We calculated the density and mean nearest-neighbour distance of 10 crystals that contain selenium with PBE0. The runs were done in VASP 6.6.1. The table below collects the results. The mean atomic mass follows from the composition. It is not an output of the calculations.

| crystal | density (g/cm³) | mean nearest-neighbour distance (Å) | mean atomic mass (u) |
|---|---|---|---|
| LiMg2AlSe4 (I-42m) | 3.343 | 2.46 | 50 |
| GaInCu2Se4 (I-4) | 5.560 | 2.46 | 78 |
| Mg2AlAgSe4 (I-42m) | 4.067 | 2.47 | 62 |
| Bi2SeO2 (I4/mmm) | 9.554 | 2.50 | 106 |
| Ge4TeSe3 (Cmmm) | 5.864 | 2.82 | 82 |
| Sb2SeO2 (I4/mmm) | 7.093 | 2.42 | 71 |
| Na2AlBSe4 (I-4) | 3.620 | 2.32 | 50 |
| Ga2CuAgSe4 (I-4) | 5.539 | 2.45 | 78 |
| InCdAgSiSe4 (I-4) | 4.880 | 2.63 | 85 |
| HgPbSe2 (P-4m2) | 6.797 | 2.76 | 141 |

Ge4TeSe3 has the largest mean nearest-neighbour distance in the table, at 2.82 Å. Na2AlBSe4 has the smallest, at 2.32 Å. Crystals with a larger mean nearest-neighbour distance tend to have a higher mean atomic mass. The trend is not strict. The trend does not hold for LiMg2AlSe4 and Sb2SeO2. LiMg2AlSe4 has a mean nearest-neighbour distance of 2.46 Å, which is larger than the 2.42 Å of Sb2SeO2. Its mean atomic mass of 50 u is still lower than the 71 u of Sb2SeO2. The trend likewise fails for Mg2AlAgSe4 and Ga2CuAgSe4. With 2.47 Å against 2.45 Å, Mg2AlAgSe4 has the larger mean nearest-neighbour distance. The mean atomic mass of Mg2AlAgSe4 (62 u) is still lower than that of Ga2CuAgSe4 (78 u). Calculations of this kind do not establish that each crystal can be made. Some of these crystals exist only on paper.